### Table of basal-plane lattice thermal conductivity at 300 K, maximum zone-centre phonon frequency without LO shift and band gap for crystals of space group R3m

The table below lists 13 crystals of space group R3m. For each crystal it gives the basal-plane lattice thermal conductivity at 300 K, maximum zone-centre phonon frequency without LO shift and band gap. All values were calculated with r2SCAN in the unnamed code.

```
crystal      basal-plane lattice thermal conductivity at 300 K (W/(m K))  max. phonon at Γ, no LO shift (cm⁻¹)  band gap (eV)
Ga2In5P7                                                            31.8                                   370          0.983
InGaZnO4                                                            25.0                                   648          1.765
Ge2SnN4                                                             21.6                                   871          1.445
Ga4In3As7                                                           18.0                                   272          0.179
Al4CdAs4Te                                                          16.3                                   372          1.114
In5SbAsP3                                                           14.6                                   322          0.000
Ga3In2Sb5                                                           12.7                                   217          0.000
Zn5Te2Se3                                                           11.0                                   236          1.038
In5Sb3P2                                                            10.8                                   306          0.000
Sc2AlIn2N5                                                           7.2                                   679          2.182
Cd5Se4S                                                              7.0                                   276          1.053
Cd5Te2Se3                                                            4.4                                   194          0.591
Mg2BeCd2Te5                                                          3.6                                   465          1.962
```

Now compare the band gap with the maximum zone-centre phonon frequency without LO shift. Crystals with a larger band gap mostly have a higher maximum zone-centre phonon frequency without LO shift as well. This is a tendency, not a strict rule. Take Zn5Te2Se3 and In5SbAsP3 as a counterexample. Their band gap values are 1.038 eV and 0.000 eV. Their maximum zone-centre phonon frequency without LO shift values are 236 cm⁻¹ and 322 cm⁻¹. So Zn5Te2Se3 has the larger band gap, but its maximum zone-centre phonon frequency without LO shift is lower. Here is one more case that does not follow the tendency. It concerns Cd5Te2Se3 and In5Sb3P2. Cd5Te2Se3 has a larger band gap than In5Sb3P2 (0.591 eV and 0.000 eV). But Cd5Te2Se3 has a lower maximum zone-centre phonon frequency without LO shift (194 cm⁻¹ and 306 cm⁻¹). Some crystals contain selenium. There are 3 of them. On average, their maximum zone-centre phonon frequency without LO shift is 235 cm⁻¹. For the others, the average is 452 cm⁻¹. Calculations like these cannot tell us whether every one of these crystals can be made. Some of them exist only on paper.